For 11 films that contain gallium, surface energy, mean nearest-neighbour distance and minimum direct gap were calculated with r2SCAN, using VASP 6.6.1. The table gives the results.

```
crystal,crystal structure,film,surface energy (J/m²),mean nearest-neighbour distance (Å),minimum direct gap (eV)
LiGaO2(010),Pna2_1,9.6 Å,1.48,1.8395,3.4
GaBN2(11-20),P3m1,7.2 Å,0.69,1.6033,2.4
GaP(0001),R-3m,6.4 Å,0.89,2.2396,2.3
AgGaS2(110),I-42d,8.0 Å,0.45,2.2974,2.2
InGaZnO4(11-20),R3m,6.6 Å,1.22,1.9374,2.2
AlGa4As4P(100),Imm2,4.0 Å,0.63,2.3539,2.0
AlGa4As5(100),Imm2,4.0 Å,0.60,2.3881,2.0
AlGaInAs3(010),Imm2,8.2 Å,0.69,2.4735,1.5
Al2GaInSb4(010),Cm,8.8 Å,0.55,2.6774,1.3
GaInP2(11-20),R3m,6.0 Å,0.80,2.3852,1.0
Al3Ga2P5(010),Cm,5.8 Å,1.06,2.3325,0.9
```

LiGaO2(010) has the largest minimum direct gap in the table, 3.4 eV. Al3Ga2P5(010) has the smallest, 0.9 eV. The table shows a tendency: a larger mean nearest-neighbour distance goes mostly with a smaller minimum direct gap. Against the trend, AlGa4As5(100) has a larger mean nearest-neighbour distance than Al3Ga2P5(010), 2.3881 Å against 2.3325 Å, and a minimum direct gap that is larger, 2.0 eV against 0.9 eV. The same break shows for AlGaInAs3(010) against GaInP2(11-20). With the larger mean nearest-neighbour distance, 2.4735 Å against 2.3852 Å, AlGaInAs3(010) still has a minimum direct gap that is larger, 1.5 eV against 1.0 eV. Mean minimum direct gap: 1.5 eV for the 5 crystals that contain aluminium, 2.2 eV for the others.